### Crystals of two elements: effective hole mass and effective electron mass

Here are 8 crystals of two elements with their effective hole mass and effective electron mass. The values come from WC calculations run in FLEUR MaX-R8.1. Before these calculations, the structures had been relaxed with PBE. The mean atomic mass column isn't a calculated result. It follows directly from the formula.

| crystal | mean atomic mass (u) | hole mass (mₑ) | electron mass (mₑ) |
|---|---|---|---|
| ZnTe (zinc blende) | 96.49 | 0.2 | 0.07 |
| Na2S (P6_3/mmc) | 26.01 | 0.5 | 0.23 |
| SiC (zinc blende) | 20.05 | 0.5 | 0.29 |
| ZrO2 (fluorite) | 41.07 | 0.7 | 0.80 |
| MgTe (zinc blende) | 75.95 | 0.4 | 0.16 |
| SiC (P6_3mc) | 20.05 | 0.6 | 0.35 |
| InP (zinc blende) | 72.90 | 0.1 | 0.03 |
| CaS (rock salt) | 36.07 | 0.5 | 0.42 |

On the whole, effective hole mass goes up with effective electron mass: where the effective electron mass is larger, the effective hole mass tends to be larger too. This does not hold for CaS and SiC (P6_3mc), though: the effective electron mass of CaS is larger (0.42 mₑ compared with 0.35 mₑ), yet its effective hole mass is smaller than that of SiC (P6_3mc) (0.5 mₑ compared with 0.6 mₑ).